# Survey of sheets that contain lead with respect to minimum direct gap, electron affinity and ionisation energy

Listed below are 16 sheets that contain lead together with their minimum direct gap, electron affinity and ionisation energy. Each value is the result of an HSE06@PBE calculation performed in GPAW 26.7.0. All calculations were performed on structures that had been relaxed beforehand with rev-vdW-DF2.

| crystal | form | minimum direct gap (eV) | electron affinity (eV) | ionisation energy (eV) |
|---|---|---|---|---|
| BaSn2PbF8 | 2 layers | 5.1 | 1.7 | 6.708 |
| SnPb2O3 | single layer | 3.2 | 1.9 | 5.147 |
| GePbO2 | single layer | 3.8 | 2.1 | 5.331 |
| PbSeO3 | 2 layers | 4.4 | 2.3 | 6.747 |
| PbC2O4 | single layer | 4.6 | 2.4 | 6.957 |
| Pb3SO6 | single layer | 3.8 | 3.0 | 6.751 |
| PbSe | 3 layers | 1.4 | 3.3 | 4.769 |
| GePbS3 | single layer | 3.1 | 3.4 | 6.450 |
| PbI2 | single layer | 3.6 | 3.5 | 6.803 |
| CdPbBr4 | 2 layers | 4.0 | 3.7 | 7.319 |
| SnPbO2 | 4 layers | 2.4 | 3.7 | 5.164 |
| SnPbBr4 | 2 layers | 3.2 | 4.0 | 6.984 |
| PbBr2 | turned 180°, Br over a deeper Br | 3.6 | 4.0 | 7.571 |
| PbCl2 | turned 180°, Cl over Cl | 4.4 | 4.0 | 8.025 |
| PbBrF | 2 layers | 3.7 | 4.1 | 7.760 |
| PbIF | 2 layers | 2.8 | 4.1 | 6.927 |

With an ionisation energy of 6.957 eV, PbC2O4 is close to SnPbBr4 (6.984 eV). Their electron affinities, however, are clearly different: 2.4 eV for PbC2O4 and 4.0 eV for SnPbBr4. Crystals with a higher ionisation energy tend to have a larger electron affinity as well, although the relation is not strict. Not every pair follows the trend, however. PbC2O4 has a higher ionisation energy than SnPbO2, with 6.957 eV compared with 5.164 eV, but its electron affinity of 2.4 eV is smaller than the 3.7 eV of SnPbO2.